For 12 point defects in crystals that contain oxygen, I calculated the maximum gap near the Fermi level and distance to the site's neighbours with PBE in Quantum ESPRESSO. The results are in the table below.

| crystal | crystal structure | defect | max. gap near the Fermi level (eV) | mean distance to neighbours (Å) |
|---|---|---|---|---|
| SiO2 | C2 | Ga-doped, cell of 24 atoms | 5.18 | 1.83 |
| Zn2Al3GaO8 | R-3m | Mg-doped, cell of 28 atoms | 3.60 | 1.97 |
| BaSrHfTiO6 | F-43m | F-doped, cell of 40 atoms | 2.58 | 2.16 |
| La2O3 | P-3m1 | N-doped, cell of 30 atoms | 2.41 | 2.78 |
| ScGa2InO6 | P-3m1 | F-doped, cell of 30 atoms | 1.91 | 2.27 |
| TiSnPb2O6 | I4mm | 8.33% F | 1.26 | 2.24 |
| HfTiO4 | Pmma | 12.5% N | 1.17 | 2.11 |
| Nb2O5 | C2/c | P-doped, cell of 28 atoms | 1.03 | 1.67 |
| Li2NbBiO6 | R-3 | W-doped, cell of 40 atoms | 0.94 | 1.93 |
| YAlO3 | P3m1 | 16.7% N | 0.91 | 1.86 |
| Ta2O5 | Cmmm | 5% P | 0.57 | 2.39 |
| WO3 | P4/ncc | 25% V | 0.50 | 1.82 |

There is no evident connection between the distance to the site's neighbours and the maximum gap near the Fermi level among these crystals. The distance to the site's neighbours is 1.83 Å for Ga-doped SiO2 and 1.86 Å for YAlO3 with 16.7% N, practically the same. The maximum gap near the Fermi level, by contrast, is 5.18 eV and 0.91 eV respectively.